### Computed density of states near the Fermi level, net spin moment per atom and degree of spin polarisation near the Fermi level of crystals that contain cobalt

For 9 crystals that contain cobalt, density of states near the Fermi level, net spin moment per atom and degree of spin polarisation near the Fermi level were computed with RPBE, using GPAW 26.7.0, and are collected below. The geometries used here come from an earlier relaxation with PBEsol.

<table>
<tr><th>crystal</th><th>DOS within 0.2 eV of the Fermi level (states/eV per atom)</th><th>net moment per atom (μB)</th><th>degree of spin polarisation (%)</th></tr>
<tr><td>Co5Cu (P-62m)</td><td>0.7</td><td>1.318</td><td>60.84</td></tr>
<tr><td>Al5CoNi2Ru (Pmm2)</td><td>0.7</td><td>0.221</td><td>16.66</td></tr>
<tr><td>CaCoNiAs2 (I-4m2)</td><td>0.7</td><td>0.198</td><td>35.57</td></tr>
<tr><td>ScInCo6N2 (P4/mmm)</td><td>0.6</td><td>0.543</td><td>21.68</td></tr>
<tr><td>MnCoB2 (Pmn2_1)</td><td>0.5</td><td>0.469</td><td>47.96</td></tr>
<tr><td>CoNi2Pd3 (Amm2)</td><td>1.4</td><td>0.741</td><td>78.84</td></tr>
<tr><td>LaCo2P2 (I4/mmm)</td><td>0.7</td><td>0.168</td><td>39.56</td></tr>
<tr><td>CoPd3Ge2 (Amm2)</td><td>0.9</td><td>0.268</td><td>50.57</td></tr>
<tr><td>InCo6BiN2 (P4/mmm)</td><td>0.7</td><td>0.555</td><td>60.81</td></tr>
</table>

As a rule, though with exceptions, the degree of spin polarisation near the Fermi level is higher in crystals whose net spin moment per atom is larger. An exception is Al5CoNi2Ru against LaCo2P2. Its net spin moment per atom is larger (0.221 μB against 0.168 μB), yet its degree of spin polarisation near the Fermi level is lower (16.66 % against 39.56 %). CoNi2Pd3 has the highest degree of spin polarisation near the Fermi level of the set, 78.84 %, while the lowest degree of spin polarisation near the Fermi level is that of Al5CoNi2Ru, 16.66 %.